Table of formation energy and volume per atom for crystals with the cubic Laves structure that contain lead

Below are the formation energy and volume per atom for 6 crystals with the cubic Laves structure that contain lead. All values were calculated with PBE using GPAW.

```
crystal,formation energy (eV/atom),volume per atom (Å³)
Zn2Pb,0.11,20.90
Li2Pb,-0.16,21.23
Au2Pb,-0.08,22.42
Ga2Pb,0.03,23.45
Hg2Pb,0.08,27.53
In2Pb,0.06,29.31
```

Of all the crystals listed, In2Pb has the largest volume per atom (29.31 Å³) and Zn2Pb the smallest (20.90 Å³). No clear connection between formation energy and volume per atom appears among the crystals listed.